Calculated density of states near the Fermi level and substitution energy of point defects in crystals that contain ruthenium

The table below lists the density of states near the Fermi level and substitution energy of 13 point defects in crystals that contain ruthenium. All values were calculated with PBEsol in GPAW.

```
crystal     crystal structure                                                               defect  DOS within 0.4 eV of the Fermi level (states/eV per atom)  substitution energy (eV)
Ta3Ru                  P4/mmm                                           Au-doped, cell of 32 atoms                                                      0.626                     1.445
Co2NiRuSi8             P4/mmm                                           Al-doped, cell of 24 atoms                                                      0.278                     2.178
Ga4Ru3                   C2/m  Al-doped, −0.5% biaxial strain in the (100) plane, cell of 35 atoms                                                      0.714                    -0.125
Ru4AsP                   P4mm                                           Sn-doped, cell of 24 atoms                                                      1.004                     0.937
Al2Ru                  P4/mmm                                           Ge-doped, cell of 24 atoms                                                      0.376                     0.460
Ru2SiGe                P4/mmm                                           Ga-doped, cell of 32 atoms                                                      0.197                    -0.456
PtRu2                     R32                                           Au-doped, cell of 24 atoms                                                      1.164                     1.304
Ru                        fcc                                           Au-doped, cell of 27 atoms                                                      0.993                     0.610
Al2CuRu                P4/mmm                                           Ga-doped, cell of 32 atoms                                                      0.306                     0.526
RuSi                CsCl type                                           As-doped, cell of 32 atoms                                                      0.195                     1.621
Al4CuRu                  R-3m                                           Ge-doped, cell of 24 atoms                                                      0.360                    -0.044
AlRu                   P4/mmm  Ga-doped, −2.4% biaxial strain in the (001) plane, cell of 32 atoms                                                      0.707                     0.548
RuO2                 P4_2/mnm                                           Ir-doped, cell of 24 atoms                                                      0.605                     0.553
```

The density of states near the Fermi level did not follow the substitution energy in any recognizable way among these crystals. A mean density of states near the Fermi level of 0.223 states/eV per atom was found for the 3 crystals that contain silicon, and one of 0.685 states/eV per atom for the rest. The density of states near the Fermi level ranged from 0.195 states/eV per atom for As-doped RuSi to 1.164 states/eV per atom for Au-doped PtRu2.

Only neutral defects were considered, and the pure elements served as the reservoir for exchanged atoms.